## Calculated substitution energy and change in volume per atom of cadmium-doped crystals

For 10 cadmium-doped crystals, the substitution energy and change in volume per atom were calculated with PBEsol using VASP 6.6.1, and the results are collected in the table below.

| crystal | crystal structure | defect | substitution energy (eV) | change in volume (%) |
|---|---|---|---|---|
| LiIO3 | P6_3 | Cd-doped, cell of 30 atoms | 3.8 | 5.39 |
| TlCu2Te2 | I4/mmm | Cd-doped, cell of 25 atoms | 0.0 | 2.94 |
| YCu | CsCl type | Cd-doped, cell of 32 atoms | -0.1 | 1.50 |
| MgZnSe2 | P3m1 | Cd-doped, cell of 36 atoms | 0.1 | 1.30 |
| GaAlAs2 | R3m | Cd-doped, cell of 28 atoms | 1.2 | 1.27 |
| Al3In | I4/mmm | Cd-doped, cell of 32 atoms | 0.1 | 1.09 |
| SrAgAs | P6_3/mmc | Cd-doped, cell of 24 atoms | 0.7 | 0.90 |
| AlSb | Pa-3 | Cd-doped, cell of 32 atoms | 0.2 | 0.36 |
| Li | hcp | Cd-doped, cell of 48 atoms | -0.7 | -1.37 |
| SrCO3 | R-3c | Cd-doped, cell of 40 atoms | 4.8 | -3.03 |

Among these crystals, the change in volume per atom is largest for Cd-doped LiIO3 (5.39 %) and smallest for Cd-doped SrCO3 (-3.03 %). For the crystals considered here, the change in volume per atom and the substitution energy vary largely independently of each other. The defects considered are neutral. Their energies are given for atoms exchanged with the pure elements.